This table contains calculated values of Poisson's ratio, elastic constant C11 and maximum zone-centre phonon frequency without LO shift for 6 crystals of space group P-4m2. All calculations were done in MACE using MACE-MPA-0.

```
crystal      Poisson's ratio  C11 (GPa)  max. phonon at Γ, no LO shift (cm⁻¹)
Al2CO                  0.273     346.10                                773.79
Al2GaIn3Sb6            0.305      79.04                                283.03
InAlSb2                0.308      79.16                                280.15
Mg4Te3Se               0.346      61.95                                274.05
HoGa3Cd2Co             0.280     120.53                                202.72
GeSnPb2                0.376      40.49                                146.28
```

Of all crystals in the table, GeSnPb2 has the highest Poisson's ratio, at 0.376. Al2CO has the lowest, at 0.273. A higher elastic constant C11 usually goes together with a lower Poisson's ratio in this table. One exception is InAlSb2. Its elastic constant C11 is higher than that of Al2GaIn3Sb6 (79.16 GPa against 79.04 GPa), but its Poisson's ratio, 0.308, is higher than that of Al2GaIn3Sb6, 0.305. Averaged over the 3 crystals that contain aluminium, the Poisson's ratio is 0.295, compared with 0.334 for the remaining crystals.